## Crystals that contain tin: density and density of states near the Fermi level

VASP 6.6.1 calculations with SCAN gave the density and density of states near the Fermi level of the 13 crystals that contain tin set out in the table.

<table>
<tr><th>crystal</th><th>density (g/cm³)</th><th>DOS within 0.2 eV of the Fermi level (states/eV per atom)</th></tr>
<tr><td>CaSn3 (Cu3Au type)</td><td>6.26</td><td>0.278</td></tr>
<tr><td>Nb3Sn (Cu3Au type)</td><td>8.77</td><td>0.929</td></tr>
<tr><td>IrSn2 (fluorite)</td><td>11.43</td><td>0.380</td></tr>
<tr><td>Pt3Sn (Cu3Au type)</td><td>18.52</td><td>0.289</td></tr>
<tr><td>GeSn4C3 (Amm2)</td><td>6.35</td><td>0.079</td></tr>
<tr><td>Ge3Sn (P3m1)</td><td>5.41</td><td>0.071</td></tr>
<tr><td>HgSnTeSe (Pmm2)</td><td>7.66</td><td>0.208</td></tr>
<tr><td>MgSnAs2 (P3m1)</td><td>4.39</td><td>0.070</td></tr>
<tr><td>RhSn (NiAs type)</td><td>9.74</td><td>0.363</td></tr>
<tr><td>NiAuSn4 (P4/mmm)</td><td>9.14</td><td>0.356</td></tr>
<tr><td>NiCuPdSn (F-43m)</td><td>10.16</td><td>0.481</td></tr>
<tr><td>PtSn2 (fluorite)</td><td>10.88</td><td>0.289</td></tr>
<tr><td>SiGe2Sn (R3m)</td><td>4.87</td><td>0.030</td></tr>
</table>

- There is a general tendency in the table for a higher density to go with a higher density of states near the Fermi level, although it does not hold for every pair.
- It does not hold for Pt3Sn against Nb3Sn: density 18.52 g/cm³ against 8.77 g/cm³, but density of states near the Fermi level 0.289 states/eV per atom against 0.929 states/eV per atom, so the density of states near the Fermi level of Pt3Sn is lower.
- The highest density of states near the Fermi level in the table belongs to Nb3Sn (0.929 states/eV per atom), and the lowest to SiGe2Sn (0.030 states/eV per atom).